The table covers 14 films with (100) faces that contain arsenic. Their surface energy, band gap, electron affinity and ionisation energy were obtained from calculations with PBE in Quantum ESPRESSO.

<table>
<tr><th>crystal</th><th>crystal structure</th><th>film</th><th>surface energy (J/m²)</th><th>band gap (eV)</th><th>electron affinity (eV)</th><th>ionisation energy (eV)</th></tr>
<tr><td>KMgAs(100)</td><td>P4/nmm</td><td>4.6 Å</td><td>0.40</td><td>1.05</td><td>1.7</td><td>2.7</td></tr>
<tr><td>CdPb2As2(100)</td><td>Cmc2_1</td><td>9.0 Å</td><td>0.37</td><td>0.37</td><td>3.9</td><td>4.3</td></tr>
<tr><td>Ga2In3As2P3(100)</td><td>Imm2</td><td>8.3 Å</td><td>0.53</td><td>1.04</td><td>4.0</td><td>5.0</td></tr>
<tr><td>Ga2In3As4P(100)</td><td>Imm2</td><td>8.4 Å</td><td>0.48</td><td>0.88</td><td>4.0</td><td>4.9</td></tr>
<tr><td>Al2GaAsN2(100)</td><td>P2_1</td><td>5.2 Å</td><td>0.70</td><td>1.53</td><td>4.1</td><td>5.6</td></tr>
<tr><td>In5As2P3(100)</td><td>I-4m2</td><td>8.6 Å</td><td>0.51</td><td>0.95</td><td>4.1</td><td>5.0</td></tr>
<tr><td>In5As4P(100)</td><td>I-4m2</td><td>8.7 Å</td><td>0.46</td><td>0.82</td><td>4.1</td><td>4.9</td></tr>
<tr><td>Al3Ga2As2P3(100)</td><td>Imm2</td><td>7.9 Å</td><td>0.75</td><td>1.32</td><td>4.1</td><td>5.4</td></tr>
<tr><td>ZnAs(100)</td><td>Pbca</td><td>8.6 Å</td><td>0.41</td><td>0.79</td><td>4.2</td><td>5.0</td></tr>
<tr><td>LiMnAsO4(100)</td><td>I-4</td><td>7.5 Å</td><td>0.52</td><td>1.65</td><td>4.4</td><td>6.1</td></tr>
<tr><td>GaIn4As3P2(100)</td><td>Imm2</td><td>6.4 Å</td><td>0.55</td><td>0.46</td><td>4.5</td><td>5.0</td></tr>
<tr><td>Ga5Sb2As2P(100)</td><td>Imm2</td><td>6.3 Å</td><td>0.54</td><td>0.35</td><td>4.6</td><td>4.9</td></tr>
<tr><td>Ga5As2P3(100)</td><td>I-4m2</td><td>5.9 Å</td><td>0.71</td><td>0.36</td><td>4.8</td><td>5.2</td></tr>
<tr><td>Al5As2P3(100)</td><td>Imm2</td><td>5.9 Å</td><td>0.87</td><td>0.33</td><td>5.1</td><td>5.4</td></tr>
</table>

The ionisation energy follows the surface energy in most cases: a higher surface energy, a higher ionisation energy. Ga5As2P3(100) has a higher surface energy than LiMnAsO4(100), 0.71 J/m² against 0.52 J/m², but a lower ionisation energy, 5.2 eV against 6.1 eV. This runs against the trend.